Results for single layers: mean nearest-neighbour distance and band gap

The table that follows gives calculated values of mean nearest-neighbour distance and band gap for 6 single layers. All calculations were run in GPAW 26.7.0 with PBEsol.

| crystal | mean nearest-neighbour distance (Å) | band gap (eV) |
|---|---|---|
| TaWTe2S2 | 2.519 | 0.00 |
| Nb2SnS6 | 2.492 | 0.00 |
| Al2TeS | 2.491 | 0.96 |
| TaPtSeS3 | 2.417 | 0.00 |
| LiGaSeS | 2.402 | 0.49 |
| Ga8SeS7 | 2.354 | 2.43 |

Where the mean nearest-neighbour distance is larger, the band gap is usually smaller. A comparison of Al2TeS with TaPtSeS3 runs the other way. With 2.491 Å against 2.417 Å, the mean nearest-neighbour distance of Al2TeS is larger, while its band gap, 0.96 eV against 0.00 eV, is larger.